We look at 13 crystals that contain nickel in this table. The maximum atomic spin moment and degree of spin polarisation near the Fermi level were calculated with LDA, using CP2K. We did not relax the structures with the same method. That step was done with PBEsol. Unlike the other columns, the mean atomic mass depends only on the formula.

```
crystal       structure  max. spin moment of an atom (μB)  degree of spin polarisation (%)  mean atomic mass (u)
FeNiB2             Amm2                               1.1                              6.1                  34.0
V3CoNi3Si            Pm                               0.4                             11.6                  52.0
ScNi5            P6/mmm                               0.3                             24.0                  56.4
MnNi2Sn         Heusler                               3.7                             26.1                  72.8
Fe7Ni              Pmmm                               2.7                             26.9                  56.2
MnFeNi2            Pmmm                               2.5                             33.7                  57.0
FeNi             P4/nmm                               2.5                             41.8                  57.3
FeNi             P4/mmm                               2.7                             46.3                  57.3
Fe2CoNi            P2/m                               2.7                             67.3                  57.3
CoNi2Cu            P2/m                               1.7                             73.3                  60.0
VNiSi      half-Heusler                               0.8                             79.8                  45.9
MnNiSb     half-Heusler                               3.9                             96.7                  78.5
Na5NiSO2         P4/mmm                               0.8                            100.0                  26.4
```

Of all crystals here, Na5NiSO2 has the highest degree of spin polarisation near the Fermi level: 100.0 %. FeNiB2 has the lowest degree of spin polarisation near the Fermi level: 6.1 %. There is no clear link between the maximum atomic spin moment and the degree of spin polarisation near the Fermi level here.